Below are the Young's modulus, density and Debye temperature of 8 crystals that contain gold. All values come from SevenNet-0 calculations run in SevenNet.

```
crystal              Young's modulus (GPa)  density (g/cm³)  elastic Debye temperature (K)
Li4CuAgAu2O4 (Fmm2)                     61              6.9                         258.41
Li2AgAuO2 (Fmmm)                        51              7.0                         229.21
Co2Au (I4/mmm)                         121             12.9                         263.49
CoAuSn8 (C222)                          27              8.1                         124.42
AlIn3Au2Sb6 (C222)                      23              6.2                         119.50
Ni2AuSn3 (P6_3/mmc)                     64              9.6                         193.70
Cs2CuAuO2 (C2/m)                        18              5.3                         122.47
AuBi2 (fluorite)                        27             11.6                          99.57
```

Broadly speaking, the crystals whose Young's modulus is higher are also the ones whose density is higher. For Li4CuAgAu2O4 against AuBi2 it works the other way: the higher Young's modulus belongs to Li4CuAgAu2O4 (61 GPa against 27 GPa), but the density of Li4CuAgAu2O4 is lower (6.9 g/cm³ against 11.6 g/cm³). On average, the density is 6.4 g/cm³ for the 3 crystals that contain oxygen and 9.7 g/cm³ for all others. Looking at the density, Co2Au comes out on top with 12.9 g/cm³, and Cs2CuAuO2 comes last with 5.3 g/cm³.